Density of states near the Fermi level, mean nearest-neighbour distance and density of crystals that contain nitrogen

Calculations with PBE, performed in VASP 6.6.1, provide the density of states near the Fermi level, mean nearest-neighbour distance and density of the 12 crystals that contain nitrogen gathered in the following table. Volumes from PBE tend to be a little larger than measured ones, so the densities come out slightly low.

```
crystal     structure  DOS within 0.2 eV of the Fermi level (states/eV per atom)  mean nearest-neighbour distance (Å)  density (g/cm³)
Al4SbAs2N          Pm                                                      0.113                                 2.22              3.9
In3As2N          P3m1                                                      0.137                                 2.43              5.7
TiSiN2           R-3m                                                      0.148                                 1.99              5.0
B2SbN            P3m1                                                      0.249                                 1.79              5.3
Zr3TiN4        P4/mmm                                                      0.384                                 2.21              6.8
ZrHf2TiN4        P2/m                                                      0.392                                 2.23             10.1
ZrHf2Ti2N5       R-3m                                                      0.397                                 2.20              9.3
ZrHfTi2N4        Pmmm                                                      0.415                                 2.20              8.0
TiMoHN            R3m                                                      0.472                                 2.09              7.0
La2HfTe2N2      P-6m2                                                      0.507                                 2.58              7.5
VMo2N3            R32                                                      0.547                                 2.13              8.1
W4N3           I4/mmm                                                      0.685                                 2.13             16.4
```

A higher density generally goes along with a higher density of states near the Fermi level in this set. An example of an exception is provided by ZrHf2TiN4 and La2HfTe2N2. The density is higher for ZrHf2TiN4 (10.1 g/cm³) than for La2HfTe2N2 (7.5 g/cm³), but the density of states near the Fermi level is lower for ZrHf2TiN4, at 0.392 states/eV per atom against 0.507 states/eV per atom. The highest density in the table belongs to W4N3 (16.4 g/cm³), and the lowest to Al4SbAs2N (3.9 g/cm³).